Crystals of space group R-3c that contain oxygen: lattice parameter a and elastic constant C11

Calculated values of lattice parameter a and elastic constant C11 for 7 crystals of space group R-3c that contain oxygen are collected in the table. The calculations used r2SCAN in VASP. Mean atomic masses are taken from the formula and are not results of the calculations.

```
crystal,mean atomic mass (u),a (Å),C11 (GPa)
WO3,58.0,5.2536,154.21
TeO3,43.9,4.9360,233.13
LaAlO3,42.8,5.3640,243.61
SeO3,31.7,4.6503,289.05
Ga2O3,37.5,4.9981,403.05
SO3,20.0,4.3362,438.26
Al2O3,20.4,4.7560,506.28
```

On the whole, the crystals with a higher mean atomic mass are those with a lower elastic constant C11, with some exceptions. Against the trend, the elastic constant C11 of Ga2O3 (403.05 GPa) is higher than that of SeO3 (289.05 GPa), even though the mean atomic mass of Ga2O3 is higher, 37.5 u against 31.7 u.